For 15 crystals that contain oxygen, the elastic constant C13, Young's modulus and maximum zone-centre phonon frequency without LO shift shown below come from calculations with SevenNet-0+D3(BJ), run in SevenNet.

```json
[
  {"crystal": "ScInO3", "structure": "R3m", "C13 (GPa)": 91.22, "Young's modulus (GPa)": 143.37, "max. phonon at Γ, no LO shift (cm⁻¹)": 578.4},
  {"crystal": "LuScO3", "structure": "R-3c", "C13 (GPa)": 73.99, "Young's modulus (GPa)": 115.70, "max. phonon at Γ, no LO shift (cm⁻¹)": 627.7},
  {"crystal": "SrTaNO2", "structure": "P4mm", "C13 (GPa)": 95.97, "Young's modulus (GPa)": 238.72, "max. phonon at Γ, no LO shift (cm⁻¹)": 637.7},
  {"crystal": "ScGa2InO6", "structure": "R3", "C13 (GPa)": 126.55, "Young's modulus (GPa)": 182.21, "max. phonon at Γ, no LO shift (cm⁻¹)": 639.0},
  {"crystal": "AlGa2InO6", "structure": "P-3m1", "C13 (GPa)": 123.30, "Young's modulus (GPa)": 176.92, "max. phonon at Γ, no LO shift (cm⁻¹)": 672.2},
  {"crystal": "La2YAlO6", "structure": "R-3", "C13 (GPa)": 81.36, "Young's modulus (GPa)": 132.04, "max. phonon at Γ, no LO shift (cm⁻¹)": 675.1},
  {"crystal": "Ba3ZrPb2O9", "structure": "P-3m1", "C13 (GPa)": 75.81, "Young's modulus (GPa)": 168.34, "max. phonon at Γ, no LO shift (cm⁻¹)": 701.5},
  {"crystal": "ZrCdO3", "structure": "R3c", "C13 (GPa)": 116.80, "Young's modulus (GPa)": 161.59, "max. phonon at Γ, no LO shift (cm⁻¹)": 725.8},
  {"crystal": "AlInCu2O4", "structure": "P-3m1", "C13 (GPa)": 110.79, "Young's modulus (GPa)": 102.77, "max. phonon at Γ, no LO shift (cm⁻¹)": 758.3},
  {"crystal": "Ba3ZrHf2O9", "structure": "P-3m1", "C13 (GPa)": 105.84, "Young's modulus (GPa)": 245.01, "max. phonon at Γ, no LO shift (cm⁻¹)": 777.9},
  {"crystal": "Sr2TaInO6", "structure": "P4/mmm", "C13 (GPa)": 78.67, "Young's modulus (GPa)": 187.23, "max. phonon at Γ, no LO shift (cm⁻¹)": 798.3},
  {"crystal": "YNbSi2O8", "structure": "I-4", "C13 (GPa)": 122.91, "Young's modulus (GPa)": 213.50, "max. phonon at Γ, no LO shift (cm⁻¹)": 846.5},
  {"crystal": "LiNbO3", "structure": "R3c", "C13 (GPa)": 67.24, "Young's modulus (GPa)": 130.27, "max. phonon at Γ, no LO shift (cm⁻¹)": 847.4},
  {"crystal": "Na2TaNbO6", "structure": "R3", "C13 (GPa)": 79.80, "Young's modulus (GPa)": 146.81, "max. phonon at Γ, no LO shift (cm⁻¹)": 914.0},
  {"crystal": "LaTaSi2O8", "structure": "I-4m2", "C13 (GPa)": 128.16, "Young's modulus (GPa)": 172.96, "max. phonon at Γ, no LO shift (cm⁻¹)": 1034.0}
]
```

As for Young's modulus and maximum zone-centre phonon frequency without LO shift, the table gives no sign that one tracks the other. On average, the maximum zone-centre phonon frequency without LO shift comes to 615.0 cm⁻¹ for the 3 crystals that contain scandium, and to 782.4 cm⁻¹ for the rest.

Some of these crystals exist only on paper, and calculations of this kind cannot show which of them can be made.